**Maximum atomic spin moment and gap between filled and empty levels for a set of point defects in crystals that contain zinc**

Using VASP with HSEsol, we calculated the maximum atomic spin moment and gap between filled and empty levels of 14 point defects in crystals that contain zinc. The results are tabulated here. The structures used here come from relaxations with PBE.

| crystal | crystal structure | defect | max. spin moment of an atom (μB) | gap between filled and empty levels (eV) |
|---|---|---|---|---|
| ZnSiN2 | R3m | Zn vacancy, cell of 27 atoms | 0.402 | 1.13 |
| MgZn3Cd2O6 | C222 | Zn vacancy (site 2 of 2), cell of 23 atoms | 0.445 | 1.06 |
| MgZnO2 | P3m1 | 16.7% N, +0.8% biaxial strain in the (0001) plane | 0.477 | 1.03 |
| Zn3CdO4 | P3m1 | Cd vacancy, cell of 31 atoms | 0.555 | 0.39 |
| CdZnS2 | P3m1 | Zn vacancy, cell of 35 atoms | 0.189 | 0.25 |
| ZnIn2S4 | – | Zn vacancy, sheet, cell of 27 atoms | 0.422 | 0.10 |
| ZnCdSeS | P3m1 | N-doped, −1% biaxial strain in the (0001) plane, cell of 36 atoms | 0.187 | 0.09 |
| InGaZnO4 | R3m | N-doped, cell of 28 atoms | 0.481 | 0.00 |
| MgZn5O6 | Cm | Zn vacancy (site 4 of 5), cell of 23 atoms | 0.495 | 0.00 |
| MgZn3Te4 | P-43m | Mg vacancy, cell of 31 atoms | 0.188 | 0.00 |
| ZnIn2O4 | spinel | In vacancy, cell of 27 atoms | 0.437 | 0.00 |
| ZnBeTeSe | P3m1 | Li-doped, cell of 36 atoms | 0.090 | 0.00 |
| Mg2ZnO3 | P-3m1 | Zn vacancy, cell of 23 atoms | 0.259 | 0.00 |
| Mn3Zn2O8 | P6_3mc | Ag-doped, cell of 26 atoms | 3.040 | 0.00 |

- We find the smallest maximum atomic spin moment for Li-doped ZnBeTeSe, 0.090 μB, and the largest for Ag-doped Mn3Zn2O8, 3.040 μB.
- We see no systematic dependence of gap between filled and empty levels on maximum atomic spin moment here.
- Despite similar maximum atomic spin moments, 0.477 μB for MgZnO2 with 16.7% N and 0.481 μB for N-doped InGaZnO4, their gaps between filled and empty levels differ clearly: 1.03 eV against 0.00 eV.